### Data set: maximum gap near the Fermi level, maximum atomic spin moment and change in volume per atom of arsenic-doped crystals that contain sulfur

Each row holds one of 8 arsenic-doped crystals that contain sulfur, with its maximum gap near the Fermi level, maximum atomic spin moment and change in volume per atom as calculated by r2SCAN in the unnamed code.

```
crystal     crystal structure                      defect  max. gap near the Fermi level (eV)  max. spin moment of an atom (μB)  change in volume (%)
LaGaS2O                  Pbcm  As-doped, cell of 40 atoms                                1.44                             0.299                 4.343
ZnS               zinc blende  As-doped, cell of 54 atoms                                1.70                             0.378                 1.317
Ca2CdHgS4                P3m1  As-doped, cell of 32 atoms                                0.46                             0.405                 0.981
ZnAg2SnS4              Pmn2_1  As-doped, cell of 32 atoms                                0.51                             0.228                 0.849
BaAl2Se2S2               Cccm  As-doped, cell of 28 atoms                                2.20                             0.395                 0.813
Cd3Se2S                    Cm  As-doped, cell of 36 atoms                                0.59                             0.299                 0.678
CdAg2SiS4              Pmn2_1  As-doped, cell of 32 atoms                                0.59                             0.290                 0.598
PtSn3SeS7                 R3m  As-doped, cell of 48 atoms                                0.41                             0.330                 0.512
```

The maximum atomic spin moment ranges from 0.228 μB for As-doped ZnAg2SnS4 to 0.405 μB for As-doped Ca2CdHgS4. Knowing the maximum atomic spin moment of a crystal here tells little about its change in volume per atom.